This table reports calculated density and formation energy for 21 crystals that contain tellurium. All values come from SevenNet-0+D3(BJ) calculations performed in SevenNet.

```
crystal,structure,density (g/cm³),formation energy (eV/atom)
FeTeSe,Pmn2_1,8.022,-0.381
InTe,P6_3/mmc,5.656,-0.275
MgHg3Te4,Pm,6.800,-0.268
Mn2Cd2Te3Se,Cm,5.345,-0.272
Sb4Te3Se3,Pm,6.395,-0.210
Bi3SbTe4Se2,Cm,7.543,-0.279
Bi3SbTe6,Pm,7.625,-0.225
MgCdHg2Te4,Pm,6.295,-0.339
BiSbTe3,R-3m,7.310,-0.198
Ga3Tl3TeSe5,Cm,6.515,-0.349
BiSb3Te3S3,Cm,6.262,-0.260
LaTeF,P4/nmm,6.952,-2.776
Y2Te2O,P-6m2,5.518,-1.965
Mo2TeSe3,P-6m2,7.247,-0.620
In3TeSeS,Cm,5.333,-0.446
BiTeCl,P6_3mc,6.338,-0.671
Ga3InTe4,P3m1,5.553,-0.296
Sb4Te2Se3S,Cm,6.040,-0.264
ZnBe2Cd3Te6,P1,5.735,-0.331
Bi2Sb2Te3S3,R3m,6.678,-0.320
ScSb3Te5Se,Cm,6.541,-0.408
```

Of all entries, FeTeSe has the highest density and In3TeSeS the lowest density, at 8.022 g/cm³ and 5.333 g/cm³ respectively. Taken across the table, formation energy and density vary without any evident pattern between them.

InTe and Bi3SbTe4Se2 have nearly the same formation energy (-0.275 eV/atom and -0.279 eV/atom), yet their density values differ clearly, at 5.656 g/cm³ against 7.543 g/cm³. Of the crystals in the table, 3 contain indium. Their density averages 5.514 g/cm³, against 6.620 g/cm³ for the others.